Here are 11 films that contain silver, and for each one we've got the band gap and ionisation energy, computed with r2SCAN using the unnamed code. The structures themselves were relaxed beforehand with PBEsol.

| crystal | crystal structure | film | band gap (eV) | ionisation energy (eV) |
|---|---|---|---|---|
| AlAgS2(11-20) | P3m1 | 5.2 Å | 1.3 | 5.6 |
| Na2Ag3Cl5(010) | C2/m | 5.9 Å | 2.6 | 5.6 |
| In2CuAgS4(100) | I-4 | 5.6 Å | 1.1 | 5.2 |
| In2Ag3BiO6(010) | C2/m | 10.2 Å | 1.8 | 5.2 |
| Ag2O(111) | Pn-3m | 8.1 Å | 0.8 | 5.1 |
| LiTa2AgTe6(010) | C2/m | 7.3 Å | 0.2 | 5.0 |
| AlGaAg2As2I2(100) | C2 | 15.3 Å | 0.8 | 5.0 |
| InAgSe2(100) | P4/nmm | 7.9 Å | 0.2 | 4.8 |
| In2AgAuO4(11-20) | P-6m2 | 4.9 Å | 0.3 | 4.7 |
| Ag2Te(010) | P2_1/c | 4.4 Å | 0.5 | 4.4 |
| CsAg3S2(100) | C2/m | 14.6 Å | 0.8 | 4.0 |

There's a general trend here: the higher the ionisation energy, the larger the band gap, more or less. It doesn't hold for LiTa2AgTe6(010) compared with CsAg3S2(100). Its ionisation energy is higher (5.0 eV against 4.0 eV), yet its band gap, at 0.2 eV, is smaller than that of CsAg3S2(100), at 0.8 eV.